### Calculated volume per atom and formation energy for crystals of space group P6_3/mcm

What follows is a table of 7 crystals of space group P6_3/mcm. The volume per atom and formation energy in it were calculated at the PBEsol level with Quantum ESPRESSO 7.5.

| crystal | volume per atom (Å³) | formation energy (eV/atom) |
|---|---|---|
| La5Sn3Cl | 29.64 | −1.0910 |
| Sc5Sn3 | 22.64 | −0.7549 |
| Nb5As6 | 18.24 | −0.4161 |
| Zr3Ti2Ge3 | 17.63 | −0.8854 |
| Nb5P6 | 16.39 | −0.7465 |
| Ti2Nb3Ge3 | 15.89 | −0.6160 |
| Nb5C6 | 11.72 | −0.1337 |

If you sort by formation energy, Nb5C6 comes out on top with −0.1337 eV/atom and La5Sn3Cl at the bottom with −1.0910 eV/atom. As a rough rule, crystals with a higher formation energy here tend to have a smaller volume per atom, though not in every case. For Nb5As6 and Nb5P6, the formation energy is −0.4161 eV/atom and −0.7465 eV/atom, and the volume per atom is 18.24 Å³ and 16.39 Å³. Here the crystal with the higher formation energy has the larger volume per atom, against the tendency. Splitting the table helps here: 4 crystals contain niobium, with a mean formation energy of −0.4781 eV/atom, while the others average −0.9104 eV/atom.